The table below lists the minimum optical phonon frequency, volume per atom, Fermi velocity and maximum zone-centre phonon frequency without LO shift of 6 crystals that contain ruthenium, which we calculate with LDA in SIESTA 5.4.2.

```json
[
  {"crystal": "Al2CoRu (P4/mmm)", "min. optical phonon at Γ (cm⁻¹)": 184, "volume per atom (Å³)": 12.022, "mean Fermi velocity (×10⁵ m/s)": 3.786, "max. phonon at Γ, no LO shift (cm⁻¹)": 406},
  {"crystal": "NbAgRu2 (Heusler)", "min. optical phonon at Γ (cm⁻¹)": 157, "volume per atom (Å³)": 14.911, "mean Fermi velocity (×10⁵ m/s)": 3.417, "max. phonon at Γ, no LO shift (cm⁻¹)": 217},
  {"crystal": "RuMo (WC type)", "min. optical phonon at Γ (cm⁻¹)": 147, "volume per atom (Å³)": 14.119, "mean Fermi velocity (×10⁵ m/s)": 5.221, "max. phonon at Γ, no LO shift (cm⁻¹)": 173},
  {"crystal": "AlRu2W (Heusler)", "min. optical phonon at Γ (cm⁻¹)": 146, "volume per atom (Å³)": 13.785, "mean Fermi velocity (×10⁵ m/s)": 2.487, "max. phonon at Γ, no LO shift (cm⁻¹)": 325},
  {"crystal": "TaCo2Ru (P4/mmm)", "min. optical phonon at Γ (cm⁻¹)": 143, "volume per atom (Å³)": 12.234, "mean Fermi velocity (×10⁵ m/s)": 3.356, "max. phonon at Γ, no LO shift (cm⁻¹)": 246},
  {"crystal": "Ru3Ge (Cu3Au type)", "min. optical phonon at Γ (cm⁻¹)": -65, "volume per atom (Å³)": 13.472, "mean Fermi velocity (×10⁵ m/s)": 2.535, "max. phonon at Γ, no LO shift (cm⁻¹)": 223}
]
```

Most crystals that have a larger volume per atom show a lower maximum zone-centre phonon frequency without LO shift. One departure is seen for NbAgRu2, whose volume per atom of 14.911 Å³ is larger than the 14.119 Å³ of RuMo, while its maximum zone-centre phonon frequency without LO shift of 217 cm⁻¹ is higher than the 173 cm⁻¹ of RuMo. The table places NbAgRu2 at one end of the volume per atom range, with 14.911 Å³, and Al2CoRu at the other, with 12.022 Å³.

Negative frequencies in the table mark imaginary modes. When one appears, the structure is not stable as given.